**Substitution energy and gap between filled and empty levels for scandium-doped crystals**

Calculations with PBEsol in Quantum ESPRESSO supplied the substitution energy and gap between filled and empty levels shown here for 12 scandium-doped crystals.

```
crystal,crystal structure,defect,substitution energy (eV),gap between filled and empty levels (eV)
Ge3N4,Fd-3m,"Sc-doped, cell of 28 atoms",-1.241,0.000
CaIn2O4,spinel,"Sc-doped, cell of 28 atoms",-0.213,0.000
SrTiO3,I4/mcm,"Sc-doped, cell of 40 atoms",1.754,0.000
TiSiC2,P3m1,"Sc-doped, cell of 36 atoms",1.126,0.000
ZrTiO4,I-4m2,"Sc-doped, −1% biaxial strain in the (001) plane, cell of 30 atoms",1.407,0.039
InCuO2,R-3m,"Sc-doped, cell of 28 atoms",-4.725,0.671
Ga3InO6,R3,"Sc-doped, cell of 40 atoms",-4.971,2.418
GaAlN2,P3m1,"Sc-doped, cell of 32 atoms",-0.051,2.660
AlGa3O6,Cm,"Sc-doped, cell of 30 atoms",-3.345,2.790
Al2GaN3,P3m1,"Sc-doped, cell of 48 atoms",0.053,3.060
YNbO4,P2/c,"Sc-doped, cell of 24 atoms",0.913,3.325
LaYAl2O6,Imm2,"Sc-doped, cell of 40 atoms",1.120,3.843
```

In this set, knowing the substitution energy of a crystal says little about its gap between filled and empty levels. Of the entries, 3 contain indium. Their mean substitution energy is −3.303 eV, against 0.193 eV for the remainder.

Defect energies here are for neutral defects, with atoms exchanged with the pure elements.